The table lists 7 crystals that contain silicon with their Poisson's ratio and Drude plasma energy, calculated with PBEsol in VASP.

| crystal | structure | Poisson's ratio | Drude plasma energy (eV) |
|---|---|---|---|
| Ru3Si2 | P-3m1 | 0.3633 | 6.3 |
| FeCo2Si | Heusler | 0.3378 | 6.2 |
| HfNbSi2 | P4/mmm | 0.3354 | 4.4 |
| ZrFe2Si2 | I4/mmm | 0.2951 | 4.1 |
| ZrNi2Si2 | I4/mmm | 0.2932 | 5.3 |
| ZrTaSi | Ima2 | 0.2288 | 4.0 |
| NbMoSi4 | Cmmm | 0.1832 | 4.0 |

A higher Drude plasma energy tends to go with a higher Poisson's ratio in this table. ZrNi2Si2 and HfNbSi2 go against this tendency: ZrNi2Si2 has the higher Drude plasma energy (5.3 eV against 4.4 eV), yet its Poisson's ratio, 0.2932, is lower than that of HfNbSi2, 0.3354.